For 8 point defects in crystals that contain carbon, the substitution energy, distance to the site's neighbours and change in volume per atom given below were obtained from PET-OMAD-S calculations performed with UPET.

| crystal | crystal structure | defect | substitution energy (eV) | mean distance to neighbours (Å) | change in volume (%) |
|---|---|---|---|---|---|
| Si7C | C2/m | N-doped, cell of 32 atoms | -1.1 | 2.08 | -0.564 |
| Zr4C3N | R-3m | P-doped, cell of 32 atoms | 0.1 | 2.45 | 2.381 |
| TiNb3Mo2C3 | P3m1 | Ta-doped, cell of 36 atoms | 0.1 | 2.16 | 0.284 |
| TaNbC2 | P-6m2 | V-doped, cell of 36 atoms | 0.3 | 2.19 | -1.037 |
| Si6GeC3 | Cm | Ga-doped, cell of 30 atoms | 0.7 | 2.30 | 4.949 |
| Zr3HfC4 | Pm-3m | W-doped, cell of 32 atoms | 1.4 | 2.25 | -1.504 |
| Si4GeC3 | Amm2 | Sn-doped, cell of 32 atoms | 2.2 | 2.39 | 1.790 |
| TiSi3C4 | P3m1 | Sb-doped, cell of 32 atoms | 2.8 | 2.08 | 2.774 |

A comparison of the distance to the site's neighbours with the change in volume per atom reveals no clear trend for the crystals listed.

Defect energies are reported for neutral defects, with the pure elements as the reservoirs for the exchanged atoms.